Mean nearest-neighbour distance, band gap and ionisation energy of films with (010) faces that contain sulfur

For 19 films with (010) faces that contain sulfur I have computed the mean nearest-neighbour distance, band gap and ionisation energy with PBEsol, using the unnamed code. The results are collected in the table below.

```
crystal             crystal structure                   film  mean nearest-neighbour distance (Å)  band gap (eV)  ionisation energy (eV)
KCSN(010)                        Pbcm                 16.4 Å                                 1.72          4.030                     5.9
SrSO3(010)                     P2_1/m                  7.9 Å                                 1.73          3.973                     5.7
PbSO3(010)                     P2_1/m                 10.6 Å                                 1.73          3.064                     6.1
Mg5Se2S3(010)                      Cm                  8.2 Å                                 2.42          2.962                     6.3
YS2(010)                         C2/m                  4.3 Å                                 2.42          2.063                     5.5
ZnCd2Hg2S5(010)                    Cm                  4.1 Å                                 2.37          1.759                     5.8
Mg2SnS3(010)                     Immm                 11.0 Å                                 2.58          1.689                     4.5
Sn2S3(010)                       Pnma                  7.6 Å                                 2.45          1.634                     5.8
Sc2TeS2(010)                     Immm                  5.1 Å                                 2.52          1.609                     5.6
Li3AlGa2Se3S3(010)                 Cm                  5.5 Å                                 2.35          1.536                     5.0
Zn5TeSe2S2(010)                  Imm2                  8.0 Å                                 2.36          1.526                     5.2
Mg6Se5S(010)                     C2/m                 11.5 Å                                 2.59          1.210                     5.0
SrSnS3(010)                      Pnma                  7.7 Å                                 2.52          1.068                     5.5
ZnCd2Hg3Te3S3(010)                 Cm                  6.5 Å                                 2.50          0.983                     5.3
Ga10Hg5Se6S4(010)                   –  9 Å, S at the surface                                 2.48          0.922                     5.1
PdSeS(010)                     Pca2_1                  5.9 Å                                 2.27          0.841                     5.3
PdS2(010)                        Pbca                  5.6 Å                                 2.15          0.690                     5.6
Ge3Sn3Te3SeS2(010)                 Cm                 12.4 Å                                 2.62          0.662                     4.7
Pt2TeSe2S(010)                     Cm                  3.8 Å                                 2.32          0.584                     4.8
```

The largest band gap in the table belongs to KCSN(010) and the smallest to Pt2TeSe2S(010). Looking down the table, I see that the crystals with a higher ionisation energy mostly show a larger band gap too. I note an exception in PdS2(010) and Mg2SnS3(010). Although PdS2(010) has a higher ionisation energy (5.6 eV) than Mg2SnS3(010) (4.5 eV), its band gap of 0.690 eV is smaller than the 1.689 eV found for Mg2SnS3(010).